Calculated density of states near the Fermi level, elastic constant C44 and Debye temperature are tabulated for 11 crystals that contain nitrogen. Calculations were done with PBEsol in CP2K 2026.2.

```json
[
  {"crystal": "YIn3N4 (Pm-3m)", "DOS within 0.2 eV of the Fermi level (states/eV per atom)": 0.1, "C44 (GPa)": 112.45, "elastic Debye temperature (K)": 512},
  {"crystal": "Ca6AuSiN2 (Fm-3m)", "DOS within 0.2 eV of the Fermi level (states/eV per atom)": 0.6, "C44 (GPa)": 38.42, "elastic Debye temperature (K)": 382},
  {"crystal": "Ca6SiBiN2 (Fm-3m)", "DOS within 0.2 eV of the Fermi level (states/eV per atom)": 0.5, "C44 (GPa)": 46.72, "elastic Debye temperature (K)": 407},
  {"crystal": "ScN (rock salt)", "DOS within 0.2 eV of the Fermi level (states/eV per atom)": 0.0, "C44 (GPa)": 170.15, "elastic Debye temperature (K)": 900},
  {"crystal": "Ca6SiSnN2 (Fm-3m)", "DOS within 0.2 eV of the Fermi level (states/eV per atom)": 0.8, "C44 (GPa)": 44.97, "elastic Debye temperature (K)": 421},
  {"crystal": "TaNbN2 (P-6m2)", "DOS within 0.2 eV of the Fermi level (states/eV per atom)": 0.2, "C44 (GPa)": 212.84, "elastic Debye temperature (K)": 643},
  {"crystal": "TiMo2N3 (P-6m2)", "DOS within 0.2 eV of the Fermi level (states/eV per atom)": 0.4, "C44 (GPa)": 189.06, "elastic Debye temperature (K)": 800},
  {"crystal": "Sn2SN (P4/mmm)", "DOS within 0.2 eV of the Fermi level (states/eV per atom)": 0.6, "C44 (GPa)": 20.20, "elastic Debye temperature (K)": 276},
  {"crystal": "Ca6SiGeN2 (Fm-3m)", "DOS within 0.2 eV of the Fermi level (states/eV per atom)": 0.8, "C44 (GPa)": 44.31, "elastic Debye temperature (K)": 453},
  {"crystal": "TaN (P-62m)", "DOS within 0.2 eV of the Fermi level (states/eV per atom)": 0.1, "C44 (GPa)": 207.05, "elastic Debye temperature (K)": 549},
  {"crystal": "InBiN2 (P4/mmm)", "DOS within 0.2 eV of the Fermi level (states/eV per atom)": 0.2, "C44 (GPa)": 72.50, "elastic Debye temperature (K)": 373}
]
```

A higher elastic constant C44 mostly goes with a higher Debye temperature here. Compare InBiN2 (elastic constant C44 72.50 GPa, Debye temperature 373 K) with Ca6SiGeN2 (elastic constant C44 44.31 GPa, Debye temperature 453 K). InBiN2 has the higher elastic constant C44, yet the lower Debye temperature.

Another exception is given by TaNbN2 and ScN. The elastic constant C44 of TaNbN2 is higher, at 212.84 GPa against 170.15 GPa, but its Debye temperature of 643 K is lower than that of ScN, which is 900 K. Of all entries, ScN has the highest Debye temperature (900 K) and Sn2SN the lowest (276 K).